Elastic constant C33, volume per atom and band gap computed for a set of crystals that contain tin

What follows are 17 crystals that contain tin with their elastic constant C33, volume per atom and band gap. Every value comes from our own PBE calculations in GPAW.

| crystal | C33 (GPa) | volume per atom (Å³) | band gap (eV) |
|---|---|---|---|
| SiSn (P-3m1) | 111.3 | 27.47 | 0.000 |
| SiSn (P-6m2) | 129.6 | 27.78 | 0.000 |
| Si6SnC (R3m) | 180.5 | 19.12 | 0.000 |
| NaSnSb (P6_3mc) | 23.6 | 32.52 | 0.000 |
| GeSn (wurtzite) | 103.5 | 29.85 | 0.000 |
| SiGe3Sn2 (P3m1) | 110.8 | 27.21 | 0.000 |
| CuSnPF (P4/mmm) | 289.1 | 17.81 | 0.000 |
| Sn2TeS (P4/mmm) | 117.5 | 29.16 | 0.000 |
| Si2Ge3Sn (P3m1) | 134.4 | 24.56 | 0.000 |
| CdCu2Sn (P-6m2) | 114.8 | 19.13 | 0.000 |
| LaPt2Sn (P4/mmm) | 134.3 | 21.90 | 0.000 |
| Si5Sn (I-4m2) | 128.0 | 22.73 | 0.310 |
| CdSnS3 (R-3) | 80.0 | 22.86 | 0.323 |
| NaSnP (P6_3mc) | 40.9 | 26.10 | 0.592 |
| CsSnBr2Cl (P4/mmm) | 47.7 | 39.20 | 0.645 |
| TiGe2SnO6 (R3m) | 141.1 | 13.28 | 1.447 |
| Si5SnC6 (P31m) | 480.2 | 11.37 | 2.463 |

Of all the entries, Si5SnC6 has the highest elastic constant C33, at 480.2 GPa, and NaSnSb has the lowest, at 23.6 GPa. There is a rough trend in the table: a larger volume per atom mostly comes with a lower elastic constant C33. For SiSn (P-6m2) and CdSnS3 the rule breaks down. The volume per atom is 27.78 Å³ for SiSn (P-6m2) and 22.86 Å³ for CdSnS3, while the elastic constant C33 is 129.6 GPa for SiSn (P-6m2) and 80.0 GPa for CdSnS3, so the elastic constant C33 of SiSn (P-6m2) is higher.